I run mBJ calculations in VASP for 11 crystals of four elements, and the table shows the resulting band gaps. The geometries are those relaxed with PBEsol, a separate step with another method. The mean atomic mass is taken from the formula, not from the calculations. This kind of calculation leaves open whether each of these crystals can be made, and a few of them exist only on paper.

```
crystal	structure	mean atomic mass (u)	band gap (eV)
Pb4TeSe2S	P4mm	143	0.7
InAgSeS	Cc	83	1.2
Mg2ZnCdSe4	P4mm	68	1.2
HfCd2SnO6	R3	62	4.0
CsLaSn2O6	I-42m	61	2.2
YGaIn2N4	I-4	56	2.1
Al2GaAs2P	P3m1	51	2.0
ScGaIn6O12	R3	50	3.7
HfTiSi2O8	I-4m2	34	3.5
SrCaTi2O6	Pmm2	32	3.0
LiGeNO	Pca2_1	27	5.0
```

The band gap is largest for LiGeNO, at 5.0 eV, and smallest for Pb4TeSe2S, at 0.7 eV. Crystals with a higher mean atomic mass mostly have a smaller band gap, though not without exception. HfCd2SnO6 and Al2GaAs2P go against this: HfCd2SnO6 has the higher mean atomic mass (62 u against 51 u), yet its band gap is larger, 4.0 eV against 2.0 eV. I find the same kind of exception when I compare ScGaIn6O12 with SrCaTi2O6. With 50 u against 32 u, ScGaIn6O12 has the higher mean atomic mass, and still its band gap is larger: 3.7 eV, where SrCaTi2O6 gives 3.0 eV. HfCd2SnO6 and CsLaSn2O6 have nearly the same mean atomic mass, 62 u and 61 u, but their band gap differs clearly: 4.0 eV against 2.2 eV. Of the crystals in the table, 3 contain selenium. Their mean band gap is 1.0 eV, against 3.2 eV for the others.